## Results for crystals of space group R-3m: formation energy and mean nearest-neighbour distance

This table gives the formation energy and mean nearest-neighbour distance of 11 crystals of space group R-3m as calculated with PW91 in SIESTA.

<table>
<tr><th>crystal</th><th>formation energy (eV/atom)</th><th>mean nearest-neighbour distance (Å)</th></tr>
<tr><td>In2TeN</td><td>0.2066</td><td>2.669</td></tr>
<tr><td>HfNbV4</td><td>−0.0032</td><td>2.677</td></tr>
<tr><td>AlAg</td><td>−0.0546</td><td>2.779</td></tr>
<tr><td>In2SN</td><td>−0.0814</td><td>2.543</td></tr>
<tr><td>Sn2SeS</td><td>−0.5037</td><td>2.976</td></tr>
<tr><td>ScGaAs2</td><td>−0.5582</td><td>2.736</td></tr>
<tr><td>AuSbO2</td><td>−0.6001</td><td>2.126</td></tr>
<tr><td>NbMoN2</td><td>−0.7472</td><td>2.195</td></tr>
<tr><td>HfTiC2</td><td>−0.9672</td><td>2.237</td></tr>
<tr><td>MgSnO2</td><td>−1.7311</td><td>2.293</td></tr>
<tr><td>Mg2Ga3InO8</td><td>−2.1660</td><td>2.039</td></tr>
</table>

As a rule, where the formation energy is higher, the mean nearest-neighbour distance is larger too. The tendency does not hold for In2TeN compared with Sn2SeS. With 0.2066 eV/atom its formation energy is higher than the −0.5037 eV/atom of Sn2SeS, while its mean nearest-neighbour distance of 2.669 Å is smaller than 2.976 Å. Splitting the table into the 3 crystals that contain oxygen and the rest gives mean formation energy values of −1.4991 eV/atom and −0.3386 eV/atom. The highest formation energy in this set belongs to In2TeN (0.2066 eV/atom) and the lowest to Mg2Ga3InO8 (−2.1660 eV/atom).